In this example, the unnamed code and LDA were used to calculate the band gap and formation energy for 9 crystals of two elements, and the results are collected in the table below. Keep in mind that the mean atomic mass needs no calculation of this kind, since the formula already fixes it.

```
crystal    structure  mean atomic mass (u)  band gap (eV)  formation energy (eV/atom)
Li2O2       P6_3/mmc                    11            2.3                      -1.685
LiF      zinc blende                    13            8.0                      -3.122
V2O5            C2/m                    26            1.4                      -2.421
CaO        CsCl type                    28            2.6                      -2.895
NaCl     zinc blende                    29            4.7                      -1.847
FeSi2         P4/mmm                    37            0.0                      -0.557
HfO2       cotunnite                    70            3.2                      -3.801
ZrCu           Pm-3m                    77            0.0                      -0.118
AuAl2       fluorite                    84            0.0                      -0.498
```

Looking down the column, ZrCu has the highest formation energy in the table (-0.118 eV/atom), while HfO2 has the lowest (-3.801 eV/atom). As a general pattern, the formation energy tends to be lower where the band gap is larger. Some crystals may not follow it. Exceptions do occur, such as NaCl compared with CaO. With 4.7 eV against 2.6 eV, NaCl has the larger band gap, but its formation energy (-1.847 eV/atom) is higher than that of CaO (-2.895 eV/atom). Splitting the table into two groups helps. Those that contain oxygen, 4 crystals in all, average -2.700 eV/atom in formation energy, compared with -1.228 eV/atom for the rest.